We calculated the surface energy and mean nearest-neighbour distance of 14 films with (001) faces with MACE-MPA-0, using MACE 0.3.16, and collected the results in the table below.

| crystal | crystal structure | film | surface energy (J/m²) | mean nearest-neighbour distance (Å) |
|---|---|---|---|---|
| W(001) | bcc | 9.5 Å | 4.1 | 2.7089 |
| Co2Cu3(001) | Immm | 12.6 Å | 2.9 | 2.4809 |
| Co4Ni(001) | C2/m | 10.5 Å | 2.7 | 2.4320 |
| GeO2(001) | P4_2/mnm | 4.4 Å | 2.0 | 1.8148 |
| Co3NiSi4(001) | P2_1 | 8.9 Å | 1.5 | 2.3196 |
| SiGeO4(001) | P2/c | 7.0 Å | 1.4 | 1.7168 |
| Y2HfO5(001) | Cmcm | 10.8 Å | 1.3 | 2.1132 |
| Al2Ni(001) | Immm | 8.0 Å | 1.3 | 2.5687 |
| NiGe(001) | Pnma | 11.5 Å | 1.2 | 2.3702 |
| TiO2(001) | Pnma | 9.1 Å | 0.8 | 1.8717 |
| LaSb(001) | rock salt | 9.8 Å | 0.5 | 3.2259 |
| Ag2SeO4(001) | Fddd | 6.3 Å | 0.3 | 1.8674 |
| PdTe2(001) | Pa-3 | 16.9 Å | 0.2 | 2.7334 |
| BiS2(001) | C2/m | 13.2 Å | 0.1 | 2.4250 |

For the surface energy, the range runs from 0.1 J/m² for BiS2(001) up to 4.1 J/m² for W(001). The surface energy and the mean nearest-neighbour distance appear unrelated in this table, at least in any clear way. If we take only the 3 crystals that contain cobalt, the mean surface energy is 2.4 J/m². For the rest it is 1.2 J/m².